Using CP2K with LDA, the maximum zone-centre phonon frequency without LO shift, formation energy and lattice parameter a were calculated for 8 crystals of space group Pmm2 that contain sulfur, and the results are collected in the table below. The mean atomic mass does not come from the calculations, since it is fixed by the chemical formula.

| crystal | mean atomic mass (u) | max. phonon at Γ, no LO shift (cm⁻¹) | formation energy (eV/atom) | a (Å) |
|---|---|---|---|---|
| TiSiS2 | 35 | 334.92 | −0.824 | 3.2435 |
| ZnHgSeS | 94 | 286.16 | −0.503 | 3.9754 |
| ZnHgTeS | 106 | 255.41 | −0.385 | 4.1182 |
| CdHgTeS | 118 | 246.76 | −0.328 | 4.3447 |
| CdPbSeS | 108 | 244.14 | −0.383 | 4.2551 |
| HgPbSeS | 130 | 226.71 | −0.206 | 4.2929 |
| HgPb3Te3S | 155 | 221.98 | −0.305 | 4.4223 |
| SnPbSeS | 109 | 137.16 | −0.483 | 4.1297 |

As a rough trend, the lattice parameter a is larger for crystals whose mean atomic mass is higher. An exception is HgPbSeS: its mean atomic mass is higher than that of CdHgTeS (130 u against 118 u), yet its lattice parameter a is smaller (4.2929 Å against 4.3447 Å). A mean lattice parameter a of 4.2307 Å is found for the 5 crystals that contain mercury, while the other crystals have a mean of 3.8761 Å.